The formation energy and volume per atom given here for 12 crystals of space group R-3m came from PBE calculations run in GPAW 26.7.0. Unlike the other columns, the mean atomic mass came directly from the formula of each crystal.

\begin{tabular}{lrrr}
\hline
crystal & mean atomic mass (u) & formation energy (eV/atom) & volume per atom (Å³) \\
\hline
HfTiO4 & 48 & -3.034 & 10.24 \\
MgMnO2 & 28 & -1.900 & 10.50 \\
NiRu & 80 & 0.156 & 12.49 \\
TiCo & 53 & -0.348 & 13.25 \\
Cu5Ir & 85 & 0.393 & 13.60 \\
Ni3Cu3Sn2 & 76 & -0.054 & 13.79 \\
NbCr & 72 & 0.424 & 15.34 \\
Li4AsCl & 23 & -0.967 & 19.84 \\
CuAuTe2 & 129 & -0.001 & 22.59 \\
GaTlTe2 & 132 & -0.222 & 30.04 \\
SnBi & 164 & 0.131 & 30.11 \\
Rb2Na2PCl & 47 & -0.642 & 39.45 \\
\hline
\end{tabular}

A higher formation energy tended to go with a higher mean atomic mass in this table. NbCr and GaTlTe2 did not fit this. The formation energy of NbCr was higher (0.424 eV/atom against -0.222 eV/atom), but its mean atomic mass, 72 u, was lower than the 132 u of GaTlTe2. Of all entries, NbCr had the highest formation energy, at 0.424 eV/atom, and HfTiO4 the lowest, at -3.034 eV/atom. Measured volumes are usually slightly smaller than those from PBE, so the calculated densities tend to be slightly too low.